Calculated change in volume per atom and distance to the site's neighbours for gold-doped crystals

The table below lists change in volume per atom and distance to the site's neighbours for 12 gold-doped crystals, calculated with PET-OMat-S in UPET 0.3.1.

\begin{tabular}{lrrrr}
\hline
crystal & crystal structure & defect & change in volume (\%) & mean distance to neighbours (Å) \\
\hline
Ba6Ni5O15 & R32 & Au-doped, cell of 26 atoms & 4.49 & 2.037 \\
SiO2 & rutile & Au-doped, cell of 48 atoms & 3.39 & 1.998 \\
Li2CuO2 & Immm & Au-doped, cell of 25 atoms & 3.24 & 2.033 \\
ZnSiO3 & R-3 & Au-doped, cell of 40 atoms & 2.97 & 2.178 \\
ZnGa2S4 & P-42m & Au-doped, cell of 28 atoms & 1.65 & 2.474 \\
Al3Rh & Cu3Au type & Au-doped, cell of 32 atoms & 1.52 & 2.810 \\
PtSb2 & Pa-3 & Au-doped, cell of 24 atoms & 1.47 & 2.802 \\
CoPdSi4 & P4/mmm & Au-doped, cell of 24 atoms & 1.32 & 2.573 \\
SiC & wurtzite & Au-doped, cell of 72 atoms & 1.13 & 2.121 \\
AlPt3 & I4/mcm & Au-doped, cell of 32 atoms & 0.51 & 2.808 \\
TiAg & P4/nmm & Au-doped, cell of 32 atoms & -0.05 & 2.940 \\
CdHgTeSe & R3m & Au-doped, cell of 28 atoms & -1.25 & 2.691 \\
\hline
\end{tabular}

Of all entries, Au-doped TiAg shows the largest distance to the site's neighbours (2.940 Å) and Au-doped SiO2 the smallest (1.998 Å). On the whole, the distance to the site's neighbours falls as the change in volume per atom rises: where the change in volume per atom is larger, the distance to the site's neighbours is mostly smaller. For Au-doped Al3Rh and Au-doped SiC the order is different: Au-doped Al3Rh has the larger change in volume per atom (1.52 % versus 1.13 %), while its distance to the site's neighbours (2.810 Å) is larger than that of Au-doped SiC (2.121 Å). For the 4 entries that contain oxygen, the mean distance to the site's neighbours is 2.062 Å. The remaining entries give 2.652 Å.